Each row of the table is one of 11 point defects in crystals that contain aluminium, and the columns give the defect formation energy and density of states near the Fermi level. These numbers were not measured but calculated, with r2SCAN in GPAW 26.7.0.

| crystal | crystal structure | defect | defect formation energy (eV) | DOS within 0.4 eV of the Fermi level (states/eV per atom) |
|---|---|---|---|---|
| LiAlSi | P4/nmm | Li-on-Si antisite, cell of 24 atoms | 1.029 | 0.191 |
| LiAl2Rh | Heusler | Rh vacancy, cell of 31 atoms | 3.356 | 0.339 |
| V2AlC | P6_3/mmc | Al-on-V antisite, cell of 32 atoms | 1.515 | 0.502 |
| HfAl3 | I4/mmm | Al-on-Hf antisite, cell of 32 atoms | 3.059 | 0.286 |
| AlInSbAs | R3m | In-on-As antisite, cell of 28 atoms | 1.114 | 0.400 |
| TiAl3 | I4/mmm | H interstitial, cell of 37 atoms | 0.170 | 0.369 |
| Al3Pt2 | P-3m1 | Pt-on-Al antisite (11-fold site), cell of 45 atoms | −0.008 | 0.228 |
| LuAl2 | cubic Laves | H interstitial, cell of 25 atoms | 0.139 | 0.415 |
| Al3Pd2 | P-3m1 | B interstitial, cell of 31 atoms | 2.772 | 0.244 |
| Zr6Al2Fe | P-62m | Fe-on-Al antisite, cell of 27 atoms | 1.949 | 1.052 |
| Al2Cu | antifluorite | Cu vacancy, cell of 47 atoms | 1.659 | 0.287 |

The density of states near the Fermi level and the defect formation energy show no clear connection in these results. The crystal with the highest defect formation energy is the Rh vacancy in LiAl2Rh (3.356 eV), and the one with the lowest defect formation energy is the Pt-on-Al antisite in Al3Pt2 (−0.008 eV). For the Al-on-Hf antisite in HfAl3 the density of states near the Fermi level is 0.286 states/eV per atom, and for the Cu vacancy in Al2Cu it is 0.287 states/eV per atom, which is very close. The defect formation energy of the two is not close at all: 3.059 eV compared with 1.659 eV.